This table lists the transverse speed of sound, Young's modulus, longitudinal speed of sound and lattice parameter a of 6 crystals of space group Pmmm that contain rhodium. We calculate all values with MACE-MPA-0 in MACE. Whether all of these crystals can be made lies outside what these calculations show. Some are known only on paper.

\begin{tabular}{lrrrr}
\hline
crystal & transverse speed of sound (km/s) & Young's modulus (GPa) & longitudinal speed of sound (km/s) & a (Å) \\
\hline
NbCoAgRh & 2.81 & 210.81 & 5.4 & 3.57 \\
Al6Cu5Rh & 2.45 & 100.83 & 5.5 & 3.09 \\
AlFePdRh & 2.27 & 124.49 & 5.3 & 3.02 \\
Al6CoRh3Ru2 & 4.04 & 309.11 & 6.9 & 3.00 \\
CrFeRh2 & 3.13 & 245.49 & 5.6 & 2.71 \\
AlCo2Rh & 3.04 & 202.07 & 5.8 & 2.68 \\
\hline
\end{tabular}

NbCoAgRh has the largest lattice parameter a in the table, at 3.57 Å, and AlCo2Rh has the smallest, at 2.68 Å. The data show a tendency for the longitudinal speed of sound to fall as the lattice parameter a rises, so crystals with a larger lattice parameter a mostly show a lower longitudinal speed of sound.

Compare NbCoAgRh with AlFePdRh: NbCoAgRh has a larger lattice parameter a (3.57 Å against 3.02 Å), and still its longitudinal speed of sound is higher (5.4 km/s against 5.3 km/s). AlFePdRh and Al6CoRh3Ru2 match closely in lattice parameter a (3.02 Å against 3.00 Å) and still differ clearly in longitudinal speed of sound (5.3 km/s against 6.9 km/s).